**Calculated band gap and elastic constant C12 of crystals of three elements**

For 8 crystals of three elements, the band gap and elastic constant C12 were calculated with revPBE using the unnamed code, and the results are gathered in the following table.

```
crystal	structure	band gap (eV)	C12 (GPa)
BaBe3O4	P-62c	4.472	84
TaCrC2	P4/mmm	0.000	168
AlRuO3	cubic perovskite	0.000	114
NbCrC2	P4/mmm	0.000	160
CrMoC2	P4/mmm	0.000	215
AlBiO3	cubic perovskite	1.500	122
ScAlO3	cubic perovskite	1.444	105
AlSbO3	cubic perovskite	1.159	120
```

- The highest elastic constant C12 in the table is found for CrMoC2, namely 215 GPa, and the lowest for BaBe3O4, namely 84 GPa.
- On the whole, crystals with a higher elastic constant C12 tend to have a smaller band gap, although the tendency is not without exceptions.
- An exception can be seen in AlBiO3 compared with AlRuO3, since AlBiO3 has a higher elastic constant C12 (122 GPa as opposed to 114 GPa) but a larger band gap (1.500 eV as opposed to 0.000 eV).
- Taken as a group, the 3 crystals that contain chromium show a mean elastic constant C12 of 181 GPa, compared with 109 GPa for the others.